The table lists the band gap and net spin moment per atom of 9 sheets that contain phosphorus, calculated with PBE in Quantum ESPRESSO.

| crystal | band gap (eV) | net moment per atom (μB) |
|---|---|---|
| CrPSe4 | 0.2 | 0.500 |
| MnFeP2S6 | 0.8 | 0.500 |
| CrPO4 | 1.8 | 0.500 |
| CrPS4 | 0.9 | 0.500 |
| Mn2SbPSe6 | 0.0 | 0.800 |
| MnPTe3 | 0.0 | 0.856 |
| Fe2SbPSe6 | 0.0 | 0.197 |
| V2SbPSe6 | 0.0 | 0.400 |
| CrPTe4 | 0.0 | 0.461 |

The net spin moment per atom spans from 0.197 μB for Fe2SbPSe6 to 0.856 μB for MnPTe3. Ordering the crystals by band gap does not produce a recognizable trend in the net spin moment per atom. For the 3 crystals that contain manganese, the mean net spin moment per atom is 0.719 μB. The remaining crystals average 0.426 μB.